## Computed minimum optical phonon frequency and Young's modulus of crystals of four elements

I calculated minimum optical phonon frequency and Young's modulus for 10 crystals of four elements with PET-OMat-S, using UPET 0.3.1. The results are collected in the table below.

```
crystal      structure  min. optical phonon at Γ (cm⁻¹)  Young's modulus (GPa)
Hf3Ti4TaSi8         Pm                               96                  230.5
Al6As4PN          Pmm2                               71                  105.1
CoNi2Si2Ge          Pm                              118                  163.3
CdPbAsP             Cc                               41                   51.1
CoNiRuGe6         Imm2                               82                   84.3
Al2GaTlSb4       P-4m2                               32                   57.5
Ti3Ta3Si2C4       P3m1                               59                  317.1
Ni3CuAu2Sn6      P-3m1                               43                   97.8
ZrCrMo4N6         P3m1                               91                  439.8
TaNb3VN5            Cm                              135                  528.1
```

As a rule, the minimum optical phonon frequency is higher where the Young's modulus is higher, though not in every case. An exception is Ti3Ta3Si2C4: its Young's modulus (317.1 GPa) is higher than that of CoNi2Si2Ge (163.3 GPa), yet its minimum optical phonon frequency (59 cm⁻¹) is lower than that of CoNi2Si2Ge (118 cm⁻¹). Calculations of this kind say nothing about whether each of these crystals can be made, and some exist only on paper.